The following table summarises the formation energy, Poisson's ratio, longitudinal speed of sound and density of 15 crystals that contain indium, each calculated with PET-OMAD-S as implemented in UPET 0.3.1.

| crystal | formation energy (eV/atom) | Poisson's ratio | longitudinal speed of sound (km/s) | density (g/cm³) |
|---|---|---|---|---|
| InPt2 (cubic Laves) | -0.21 | 0.400 | 3.650 | 15.88 |
| Hf3InN4 (Pm-3m) | -1.29 | 0.263 | 5.677 | 12.46 |
| Nb8In (I4/mmm) | 0.03 | 0.417 | 4.471 | 8.79 |
| YSc2In3N6 (I4mm) | -0.89 | 0.246 | 6.889 | 6.76 |
| Sc3Ga2InN6 (Cm) | -1.01 | 0.250 | 7.599 | 6.01 |
| In3P2N (I-4m2) | -0.03 | 0.314 | 4.880 | 5.36 |
| AlGaIn2Sb4 (Cm) | -0.08 | 0.274 | 3.807 | 5.33 |
| Sc3Ga3In2N8 (Pm) | -0.85 | 0.343 | 6.328 | 5.33 |
| AlGaInSb3 (P1) | -0.10 | 0.288 | 3.800 | 5.22 |
| In3AsP2 (P3m1) | -0.20 | 0.297 | 4.429 | 5.06 |
| AlGaInAs3 (P3m1) | -0.29 | 0.284 | 4.538 | 4.91 |
| YAl2InN4 (Cm) | -0.97 | 0.373 | 6.346 | 4.84 |
| Al2InN3 (P3m1) | -0.89 | 0.290 | 7.620 | 4.83 |
| AlInS3 (R32) | -0.81 | 0.322 | 5.803 | 4.06 |
| Al5InP6 (Cm) | -0.50 | 0.291 | 6.792 | 2.84 |

The longitudinal speed of sound ranges from 3.650 km/s for InPt2 to 7.620 km/s for Al2InN3. In most cases, a higher longitudinal speed of sound goes together with a lower formation energy. Nb8In is an exception to this trend: its longitudinal speed of sound is higher than that of InPt2 (4.471 km/s against 3.650 km/s), yet its formation energy is higher (0.03 eV/atom against -0.21 eV/atom). For the 7 crystals that contain nitrogen, the mean longitudinal speed of sound comes to 6.477 km/s. The other crystals give a mean of 4.661 km/s.